# Net spin moment per atom, density of states near the Fermi level and formation energy of crystals that contain nickel: calculated values

Below are 9 crystals that contain nickel. Their net spin moment per atom, density of states near the Fermi level and formation energy were computed at the PBE level with VASP 6.6.1.

```
crystal             net moment per atom (μB)  DOS within 0.2 eV of the Fermi level (states/eV per atom)  formation energy (eV/atom)
Fe3Ni4 (C2/m)                           1.48                                                        1.0                      -0.016
Al5Co3Ni2 (P-6m2)                       0.55                                                        0.9                       0.053
Mn3Ni3GeP2 (P-6)                        0.87                                                        0.6                      -0.471
FeNi (Cmmm)                             1.64                                                        0.8                      -0.039
CoNi2Cu (F-43m)                         0.67                                                        1.1                       0.144
NiS (rock salt)                         0.00                                                        0.7                      -0.213
Sc2Ni2I3N3 (P-6m2)                      0.13                                                        0.3                       0.003
FeNi (WC type)                          1.61                                                        0.9                       0.009
CoNiPd2 (Cm)                            0.82                                                        1.2                       0.041
```

A tendency appears when we sort by the density of states near the Fermi level. As the density of states near the Fermi level becomes higher, the formation energy mostly becomes higher. An exception to the trend: FeNi (Cmmm) has a higher density of states near the Fermi level than Sc2Ni2I3N3 (0.8 states/eV per atom against 0.3 states/eV per atom), but a lower formation energy (-0.039 eV/atom against 0.003 eV/atom).

Of all the crystals, CoNi2Cu has the highest formation energy, with 0.144 eV/atom. At the other end stands Mn3Ni3GeP2, with -0.471 eV/atom. We now average the formation energy over two groups. For the 3 crystals that contain cobalt, the mean is 0.079 eV/atom. For all others it is -0.121 eV/atom.